### Data brief on films that contain gold: work function and density of states near the Fermi level

I ran HSE06 calculations in the unnamed code on 14 films that contain gold, and the table below collects their work function and density of states near the Fermi level. The geometries come from an earlier relaxation with r2SCAN.

\begin{tabular}{lrrrr}
\hline
crystal & crystal structure & film & work function (eV) & DOS within 0.2 eV of the Fermi level (states/eV per atom) \\
\hline
AuSnSb(001) & P2\_13 & 10.0 Å & 4.428 & 0.3 \\
Y5AuTe4(001) & I4/m & 9.1 Å & 3.201 & 0.5 \\
Ta8Au(001) & I4/mmm & 3.4 Å & 3.843 & 0.8 \\
AuO(001) & C2/c & 7.7 Å & 5.902 & 0.4 \\
TiAu4(101) & I4/m & 13.5 Å & 5.033 & 0.4 \\
Nb8Au(110) & I4/mmm & 13.7 Å & 4.482 & 0.8 \\
Zn5Au(10-10) & P-62m & 16.5 Å & 3.699 & 0.2 \\
V8Au(110) & I4/mmm & 6.3 Å & 4.648 & 0.8 \\
SrZnAu5(100) & I-4m2 & 3.6 Å & 4.688 & 0.3 \\
LaCuAuGe2(100) & I-4m2 & 8.5 Å & 3.954 & 0.4 \\
Zr4AgAu(101) & P4/mmm & 12.5 Å & 3.138 & 0.6 \\
Ag8Au(100) & I4/mmm & 17.2 Å & 4.059 & 0.3 \\
Ag3Au2(10-11) & R-3m & 9.9 Å & 4.446 & 0.3 \\
InAu3Sb2(110) & I4/mmm & 5.6 Å & 4.489 & 0.5 \\
\hline
\end{tabular}

I find no clear link between the work function and the density of states near the Fermi level for these crystals. I note that Nb8Au(110) and InAu3Sb2(110) are close in work function, 4.482 eV versus 4.489 eV, yet far apart in density of states near the Fermi level, 0.8 states/eV per atom versus 0.5 states/eV per atom. I find the largest work function for AuO(001) (5.902 eV) and the smallest for Zr4AgAu(101) (3.138 eV).